### Values of elastic constant C33, elastic constant C44 and formation energy for a set of crystals of space group R3m

Here are 10 crystals of space group R3m with their elastic constant C33, elastic constant C44 and formation energy, calculated with PET-OMAD-S using UPET 0.3.1.

| crystal | C33 (GPa) | C44 (GPa) | formation energy (eV/atom) |
|---|---|---|---|
| Ga3InSb4 | 90 | 20 | −0.10 |
| ZnAlSbTe | 99 | 24 | −0.26 |
| Zn3Be2Te3Se2 | 117 | 25 | −0.47 |
| TiTaSiC | 316 | 30 | −0.69 |
| GeSnTeSe | 51 | 33 | −0.26 |
| Al4GaAs2P3 | 145 | 35 | −0.48 |
| Ga4BAs5 | 158 | 38 | −0.13 |
| YSc2AlN4 | 411 | 122 | −1.75 |
| Si4GePbN8 | 486 | 139 | −0.43 |
| Ta5Nb3C8 | 430 | 192 | −0.67 |

Broadly speaking, a crystal with a higher elastic constant C33 also has a higher elastic constant C44, but the pattern is not strict. Against this, ZnAlSbTe has a higher elastic constant C33 than GeSnTeSe (99 GPa against 51 GPa), while its elastic constant C44 is lower: 24 GPa against 33 GPa.